Calculations with r2SCAN+rVV10 in VASP supply the lattice parameter c, density and mean nearest-neighbour distance of 6 crystals of space group R-3m that contain silver, and the table collects the results. The mean atomic mass requires no calculation of the crystal at all, since it follows from the formula.

```json
[
  {"crystal": "AgBi2", "c (Å)": 23.6388, "mean atomic mass (u)": 175.28, "density (g/cm³)": 10.943, "mean nearest-neighbour distance (Å)": 3.060},
  {"crystal": "AgBiTe2", "c (Å)": 20.9720, "mean atomic mass (u)": 143.01, "density (g/cm³)": 8.153, "mean nearest-neighbour distance (Å)": 3.044},
  {"crystal": "AgAsSe2", "c (Å)": 19.4524, "mean atomic mass (u)": 85.18, "density (g/cm³)": 6.696, "mean nearest-neighbour distance (Å)": 2.743},
  {"crystal": "InAgO2", "c (Å)": 18.9240, "mean atomic mass (u)": 63.67, "density (g/cm³)": 7.219, "mean nearest-neighbour distance (Å)": 2.100},
  {"crystal": "LiAgCl2", "c (Å)": 18.8726, "mean atomic mass (u)": 46.43, "density (g/cm³)": 4.116, "mean nearest-neighbour distance (Å)": 2.613},
  {"crystal": "NbAg", "c (Å)": 15.1254, "mean atomic mass (u)": 100.39, "density (g/cm³)": 9.587, "mean nearest-neighbour distance (Å)": 2.822}
]
```

If we order the crystals by lattice parameter c, we see that those with a larger lattice parameter c mostly also have a higher mean atomic mass, though not in every case. Compare InAgO2 with NbAg: InAgO2 has the larger lattice parameter c, 18.9240 Å against 15.1254 Å, while its mean atomic mass of 63.67 u is lower than the 100.39 u of NbAg. Of all the crystals in the table, AgBi2 has the largest lattice parameter c, at 23.6388 Å, whereas NbAg has the smallest lattice parameter c, at 15.1254 Å.